Lattice parameter c and mean nearest-neighbour distance of crystals of space group P6_3/mmc that contain phosphorus

The table below lists the lattice parameter c and mean nearest-neighbour distance of 6 crystals of space group P6_3/mmc that contain phosphorus, which we calculate with LDA in SIESTA 5.4.2. The mean atomic mass is not a calculated result. It follows from the formula.

```
crystal   c (Å)  mean atomic mass (u)  mean nearest-neighbour distance (Å)
BP       6.9491                  20.9                                1.859
Na3P     8.6343                  25.0                                2.826
CaCuP    7.6651                  44.9                                2.518
KZnP     9.6889                  45.2                                2.664
BaAgP    8.7557                  92.1                                2.810
BaInP    9.1870                  94.4                                2.932
```

Crystals with a larger lattice parameter c mostly have a higher mean atomic mass as well. The tendency does not hold for Na3P and CaCuP. With 8.6343 Å against 7.6651 Å, Na3P has the larger lattice parameter c, yet its mean atomic mass (25.0 u) is lower than that of CaCuP (44.9 u).